Films with (11-20) faces and their computed electron affinity, band gap and ionisation energy

We calculated electron affinity, band gap and ionisation energy for 17 films with (11-20) faces. The method was PBEsol+D3(BJ), and the program was GPAW 26.7.0. The crystal structures were relaxed beforehand with PBE.

| crystal | crystal structure | film | electron affinity (eV) | band gap (eV) | ionisation energy (eV) |
|---|---|---|---|---|---|
| ZnCdSeS(11-20) | P3m1 | 8.2 Å | 4.192 | 1.83 | 6.025 |
| InAuTeSe(11-20) | R3m | 9.1 Å | 4.570 | 0.68 | 5.252 |
| CaAl2Ge2(11-20) | P-3m1 | 4.2 Å | 3.617 | 0.80 | 4.414 |
| Cs2HF(11-20) | R-3m | 4.4 Å | 0.630 | 2.49 | 3.115 |
| GaInP2(11-20) | R3m | 8.1 Å | 4.007 | 1.34 | 5.350 |
| AlP(11-20) | wurtzite | 3.9 Å | 3.833 | 2.17 | 6.003 |
| MgZnSeS(11-20) | P3m1 | 10.1 Å | 3.719 | 2.36 | 6.078 |
| Sb(11-20) | R-3m | 6.6 Å | 4.293 | 0.33 | 4.624 |
| GaAlN2(11-20) | P3m1 | 7.9 Å | 3.693 | 2.07 | 5.760 |
| HgGeAsN(11-20) | P3m1 | 7.7 Å | 4.274 | 0.96 | 5.237 |
| LiCuCl2(11-20) | P3m1 | 7.8 Å | 2.554 | 2.14 | 4.696 |
| In2AsP(11-20) | R3m | 6.4 Å | 4.532 | 0.57 | 5.102 |
| HgZnTe2(11-20) | R3m | 4.5 Å | 3.528 | 1.73 | 5.255 |
| Cd3TeSeS(11-20) | P3m1 | 4.4 Å | 3.811 | 1.95 | 5.761 |
| AlH3(11-20) | R-3c | 4.5 Å | 3.441 | 2.84 | 6.285 |
| Ca2NF(11-20) | R-3m | 7.1 Å | 1.956 | 0.97 | 2.924 |
| GaInSbAs(11-20) | R3m | 6.6 Å | 4.497 | 0.34 | 4.833 |

Of all entries, AlH3(11-20) has the largest band gap (2.84 eV). Sb(11-20) has the smallest (0.33 eV). On the whole, the band gap drops as the electron affinity rises. The tendency does not hold for AlP(11-20) and Ca2NF(11-20). AlP(11-20) has a larger electron affinity (3.833 eV vs. 1.956 eV). Its band gap is nonetheless larger (2.17 eV vs. 0.97 eV). Averaged over the 3 crystals that contain arsenic, the band gap is 0.62 eV. The remaining crystals give 1.69 eV.